### Results for films with (0001) faces: minimum direct gap and electron affinity

For 12 films with (0001) faces, the minimum direct gap and electron affinity were calculated with LDA using CP2K, and the results are given below.

| crystal | crystal structure | film | minimum direct gap (eV) | electron affinity (eV) |
|---|---|---|---|---|
| Te(0001) | P3_121 | 5.9 Å | 1.010 | 5.2 |
| Cu3AgO2(0001) | – | 12 Å, O at the surface | 0.829 | 4.8 |
| Si15P2N18(0001) | – | 7 Å, P at the surface | 1.724 | 4.7 |
| SiGe(0001) | P-6m2 | 12.9 Å, H-capped | 0.922 | 3.3 |
| Y2O3(0001) | R-3c | 7.5 Å | 3.198 | 1.6 |
| Ge3N4(0001) | P6_3/m | 7.7 Å | 0.963 | 5.1 |
| ScAl5O9(0001) | – | 13 Å, Sc at the surface | 2.632 | 1.0 |
| La2O3(0001) | P-3m1 | 6.0 Å | 3.932 | 2.1 |
| Ga2O3(0001) | R-3c | 4.5 Å | 2.415 | 4.2 |
| Cu6Ag2SeO3(0001) | – | 12 Å, Se at the surface | 0.965 | 4.1 |
| MgSnO3(0001) | R-3 | 14.1 Å | 3.106 | 3.2 |
| Si3N4(0001) | – | 7 Å, N at the surface | 1.936 | 4.2 |

The minimum direct gap and the electron affinity largely run in opposite directions: the larger the electron affinity, the smaller the minimum direct gap in most cases. One deviation is found for Si15P2N18(0001) and SiGe(0001). The electron affinity is 4.7 eV for Si15P2N18(0001) and 3.3 eV for SiGe(0001), while the minimum direct gap is 1.724 eV and 0.922 eV, so the minimum direct gap of Si15P2N18(0001) is larger despite its larger electron affinity. An additional exception is observed when Te(0001) is compared with Cu3AgO2(0001). The electron affinity of Te(0001) is larger (5.2 eV against 4.8 eV), whereas its minimum direct gap (1.010 eV) is larger than that of Cu3AgO2(0001) (0.829 eV).